## Calculated values of density and mean nearest-neighbour distance for crystals of space group P-4m2

The following table reports calculated density and mean nearest-neighbour distance for 18 crystals of space group P-4m2, obtained with MACE-MPA-0 in MACE. The mean atomic mass is determined by the composition and is therefore not an outcome of the calculations.

| crystal | density (g/cm³) | mean nearest-neighbour distance (Å) | mean atomic mass (u) |
|---|---|---|---|
| AlB3N4 | 3.42 | 1.63 | 14 |
| ZrTiS4 | 3.85 | 2.52 | 45 |
| ZrTiO4 | 5.08 | 2.00 | 34 |
| CsZrCuN2 | 5.15 | 2.35 | 63 |
| ZrTiSe4 | 5.55 | 2.64 | 76 |
| Pb2SeS | 5.64 | 2.91 | 131 |
| GaIn3As2N2 | 5.99 | 2.29 | 74 |
| HgCdTe2 | 6.39 | 2.88 | 142 |
| NbInO4 | 6.45 | 2.04 | 45 |
| HfSnSe4 | 6.61 | 2.66 | 102 |
| Mn3SnC | 7.90 | 2.14 | 59 |
| TlCuO2 | 8.45 | 2.10 | 75 |
| Mn3Co3Sn2 | 8.57 | 2.67 | 72 |
| Y2Pt2GeSn | 8.84 | 2.84 | 127 |
| Ti2Pt2SiGe | 9.25 | 2.57 | 98 |
| Ga2FeWGe2 | 9.30 | 2.47 | 87 |
| Mn3In2Re3C2 | 12.07 | 2.19 | 98 |
| Fe2Co3Pt3 | 13.66 | 2.61 | 109 |

Values of the mean nearest-neighbour distance span the interval between 1.63 Å, found for AlB3N4, and 2.91 Å, found for Pb2SeS. In general, the mean nearest-neighbour distance increases with the mean atomic mass, so that a higher mean atomic mass mostly goes along with a larger mean nearest-neighbour distance. Comparing TlCuO2 and ZrTiS4 shows a deviation from this behaviour, since TlCuO2 combines a higher mean atomic mass (75 u against 45 u) with a mean nearest-neighbour distance that is smaller (2.10 Å against 2.52 Å). Along the series ZrTiO4 2.00 Å, ZrTiS4 2.52 Å, ZrTiSe4 2.64 Å, in which a single element is replaced by the next member down its group, the mean nearest-neighbour distance increases at every step.